## Density, maximum zone-centre phonon frequency without LO shift and volume per atom across crystals that contain hafnium, calculated values

The table below lists the density, maximum zone-centre phonon frequency without LO shift and volume per atom of 8 crystals that contain hafnium, which I calculated with vdW-DF-cx in SIESTA. The column with the mean atomic mass comes from the formula alone.

| crystal | density (g/cm³) | max. phonon at Γ, no LO shift (cm⁻¹) | mean atomic mass (u) | volume per atom (Å³) |
|---|---|---|---|---|
| BaCaHf2O6 (Amm2) | 7.43 | 798.39 | 63.04 | 14.1 |
| HfSnC2 (P-4m2) | 8.21 | 654.28 | 80.31 | 16.2 |
| SrHfO3 (cubic perovskite) | 7.47 | 598.88 | 62.82 | 14.0 |
| HfSiSe (P4/nmm) | 8.73 | 342.04 | 95.18 | 18.1 |
| HfNiGe (half-Heusler) | 10.43 | 240.31 | 103.27 | 16.4 |
| HfTa2 (cubic Laves) | 15.31 | 237.87 | 180.13 | 19.5 |
| Hf2Ni (I4/mcm) | 13.22 | 194.29 | 138.56 | 17.4 |
| HfTe2 (CdI2 type) | 8.05 | 182.51 | 144.56 | 29.8 |

HfTe2 has the largest volume per atom in the table, at 29.8 Å³, and SrHfO3 the smallest volume per atom, at 14.0 Å³. Sorting the table by mean atomic mass puts most crystals in a similar order by volume per atom, so a higher mean atomic mass usually means a larger volume per atom. One exception is HfNiGe: its mean atomic mass is higher than that of HfSiSe (103.27 u against 95.18 u), yet its volume per atom is smaller (16.4 Å³ against 18.1 Å³).